Here we list 11 bromine-doped crystals together with their change in volume per atom, substitution energy and distance to the site's neighbours. The values are results of MACE-MPA-0 calculations that we run in MACE.

```
crystal    crystal structure                      defect  change in volume (%)  substitution energy (eV)  mean distance to neighbours (Å)
RbI                rock salt  Br-doped, cell of 32 atoms                 −1.19                     −0.46                             3.61
MgZnSeS                 Pmm2  Br-doped, cell of 32 atoms                 −0.02                      0.01                             2.75
Li3PO4                Pmn2_1  Br-doped, cell of 32 atoms                  5.24                      4.35                             2.23
Cu2GeS3                 Imm2  Br-doped, cell of 30 atoms                  2.79                      0.61                             2.76
BeTe             zinc blende  Br-doped, cell of 54 atoms                 −0.43                      0.54                             2.61
Zn6SeS5                 P3m1  Br-doped, cell of 48 atoms                  0.73                      0.35                             2.66
SrTiO3                I4/mcm  Br-doped, cell of 40 atoms                  4.30                      4.85                             2.43
Ga2S3                     Cc  Br-doped, cell of 30 atoms                  0.68                     −0.31                             2.50
Pb4TeSe2S               Pmmm  Br-doped, cell of 32 atoms                  1.76                     −0.33                             3.25
Sb4Te3Se3                P-1  Br-doped, cell of 30 atoms                  2.91                     −0.61                             3.14
ThN                rock salt  Br-doped, cell of 32 atoms                  2.68                      3.41                             2.80
```

The table shows a tendency for distance to the site's neighbours to fall where substitution energy rises. Compare Br-doped ThN with Br-doped Ga2S3: Br-doped ThN has the higher substitution energy, 3.41 eV against −0.31 eV, while its distance to the site's neighbours of 2.80 Å is larger than the 2.50 Å of Br-doped Ga2S3.

The substitution energy ranges from −0.61 eV for Br-doped Sb4Te3Se3 to 4.85 eV for Br-doped SrTiO3. Averaging the substitution energy gives −0.15 eV over the 4 crystals that contain selenium and 1.86 eV over the others.

All defects here carry no charge. We take their energies for atoms exchanged with the pure elements.